The table lists densities of states near the Fermi level for 9 crystals that contain carbon, calculated with MS2 in VASP. Before these runs, each structure was relaxed with PBEsol. Mean atomic mass is taken from the formula alone.

| crystal | mean atomic mass (u) | DOS within 0.2 eV of the Fermi level (states/eV per atom) |
|---|---|---|
| Si2GeC2 (R3m) | 31 | 0.12 |
| BC2O (Pmm2) | 13 | 0.15 |
| SiC (Cm) | 20 | 0.18 |
| Hf4NbC5 (I4/mmm) | 87 | 0.20 |
| HfTaNbC3 (I4mm) | 81 | 0.30 |
| Zr4Al2CN (P-3m1) | 56 | 0.35 |
| Ti4Al2CN (P-3m1) | 34 | 0.41 |
| Ta2VCN2 (P3m1) | 75 | 0.47 |
| InRe6GeC2 (P4/mmm) | 133 | 0.94 |

Crystals with a higher density of states near the Fermi level mostly have a higher mean atomic mass, with some exceptions. Compare Ti4Al2CN and Hf4NbC5. Ti4Al2CN has a higher density of states near the Fermi level (0.41 states/eV per atom vs 0.20 states/eV per atom), but its mean atomic mass is lower: 34 u vs 87 u.